# Films with (10-10) faces: work function and maximum atomic spin moment

This table gives calculated values of the work function and maximum atomic spin moment for 12 films with (10-10) faces. All calculations were carried out with PBE in VASP 6.6.1.

| crystal | crystal structure | film | work function (eV) | max. spin moment of an atom (μB) |
|---|---|---|---|---|
| NiAu(10-10) | R-3m | 5.7 Å | 5.1 | 0.7 |
| Ni2Pd(10-10) | CdI2 type | 9.1 Å | 4.8 | 0.8 |
| Ta4V2C3(10-10) | – | 8 Å, V at the surface | 3.4 | 1.3 |
| AlCo(10-10) | R-3m | 3.9 Å | 4.3 | 1.4 |
| Co4Rh(10-10) | – | 11 Å, Rh at the surface | 4.9 | 1.8 |
| Co(10-10) | hcp | 6.5 Å | 4.7 | 1.8 |
| CoIr(10-10) | NiAs type | 4.6 Å | 5.2 | 1.8 |
| Fe3Si2Pb(10-10) | – | 7 Å, Pb at the surface | 4.2 | 1.8 |
| Fe2Si(10-10) | P-3m1 | 6.8 Å | 4.6 | 2.3 |
| CrSb(10-10) | NiAs type | 13.9 Å | 4.8 | 3.1 |
| FePt(10-10) | R-3m | 6.3 Å | 4.9 | 3.1 |
| CrTe(10-10) | NiAs type | 7.1 Å | 4.5 | 3.7 |

For this set of crystals, the work function neither rises nor falls consistently with the maximum atomic spin moment. CoIr(10-10) has the largest work function in the table, at 5.2 eV, whereas the smallest work function belongs to Ta4V2C3(10-10), at 3.4 eV.